For 7 crystals of space group R-3 that contain fluorine, the band gaps were calculated with PBE, using GPAW, and are summarised in the table. All calculations were performed on structures relaxed with PBEsol. Unlike the other values, the mean atomic mass was not calculated but taken from the formula.

```
crystal,mean atomic mass (u),band gap (eV)
LiBiF6,41.24,2.8
CsBrF6,40.85,4.0
CuSnF6,37.03,0.0
ScInF6,34.22,5.9
LiSbF6,30.34,4.9
LiAsF6,24.48,5.2
LiPF6,18.99,7.7
```

On the whole, the mean atomic mass is lower where the band gap is larger, although the tendency is not strict. One departure from this is found for LiBiF6 compared with CuSnF6. The band gap is larger for LiBiF6 (2.8 eV against 0.0 eV), but the mean atomic mass is higher (41.24 u against 37.03 u). For LiPF6, a band gap of 7.7 eV is obtained, the largest in the table. The smallest, 0.0 eV, is obtained for CuSnF6. With one element moved down its group and the rest kept, the band gap drops step by step (LiPF6 7.7 eV, LiAsF6 5.2 eV, LiSbF6 4.9 eV, LiBiF6 2.8 eV).